## Calculated effective hole mass and band gap for crystals that contain gallium

Using VASP with r2SCAN, the effective hole mass and band gap were calculated for 11 crystals that contain gallium. The table below shows what came out. These calculations did not relax the structures themselves. The structures had already been relaxed with PBE.

```
crystal	hole mass (mₑ)	band gap (eV)
Al4Ga4P7N (Cm)	0.30	0.55
Ga2In3AsP4 (R3m)	0.14	0.73
GaTlSe2 (I4/mcm)	0.68	0.91
AlGaPN (Pmc2_1)	0.40	1.12
Al4Ga3As7 (R3m)	0.20	1.22
Sc2AlGaN4 (Cm)	0.45	1.45
LuGaAg2O4 (P1)	1.92	1.52
NbGaO4 (Cmmm)	1.85	1.98
AlGaBi2O6 (R-3)	1.07	2.99
Al2GaN3 (Immm)	0.72	3.14
Ba4TaGaO8 (C2/m)	3.53	3.50
```

Comparing any two crystals in the table, the one with the larger effective hole mass will usually have the larger band gap too. This is a general pattern rather than a rule without exceptions. One exception is given by LuGaAg2O4 and Al2GaN3, with values of effective hole mass of 1.92 mₑ and 0.72 mₑ and values of band gap of 1.52 eV and 3.14 eV. Here the crystal with the larger effective hole mass, LuGaAg2O4, has the smaller band gap.